Below you'll find mean nearest-neighbour distance and surface energy for 15 films with (11-20) faces. These are calculated values (SevenNet-0, run in SevenNet 0.13.0).

\begin{tabular}{lrrrr}
\hline
crystal & crystal structure & film & mean nearest-neighbour distance (Å) & surface energy (J/m²) \\
\hline
RuMo(11-20) & WC type & 6.9 Å & 2.535 & 3.050 \\
ZrNbC2(11-20) & R-3m & 8.0 Å & 2.186 & 2.873 \\
HfWC(11-20) & P3m1 & 4.6 Å & 2.102 & 2.693 \\
TiMoC(11-20) & P3m1 & 7.5 Å & 2.053 & 2.587 \\
NbVCN(11-20) & P3m1 & 4.3 Å & 1.984 & 2.169 \\
V2AsC(11-20) & P6\_3/mmc & 6.1 Å & 2.124 & 1.964 \\
AuPt(11-20) & R-3m & 4.2 Å & 2.738 & 1.519 \\
LiGaO2(11-20) & R-3m & 7.3 Å & 1.952 & 1.378 \\
ScAlInN3(11-20) & P3m1 & 9.4 Å & 2.011 & 1.343 \\
TiS(11-20) & WC type & 6.5 Å & 2.413 & 1.038 \\
La2LuYO6(11-20) & P3m1 & 3.8 Å & 2.163 & 0.862 \\
Si2GeC(11-20) & P3m1 & 8.6 Å & 2.005 & 0.515 \\
SiPbC2(11-20) & P3m1 & 5.1 Å & 1.943 & 0.497 \\
GaBAs2(11-20) & R3m & 5.5 Å & 2.145 & 0.395 \\
CdHg(11-20) & R-3m & 10.6 Å & 3.038 & 0.205 \\
\hline
\end{tabular}

At the top end for surface energy is RuMo(11-20) with 3.050 J/m². At the bottom is CdHg(11-20) with 0.205 J/m². There's no clear trend linking the mean nearest-neighbour distance to the surface energy among these crystals.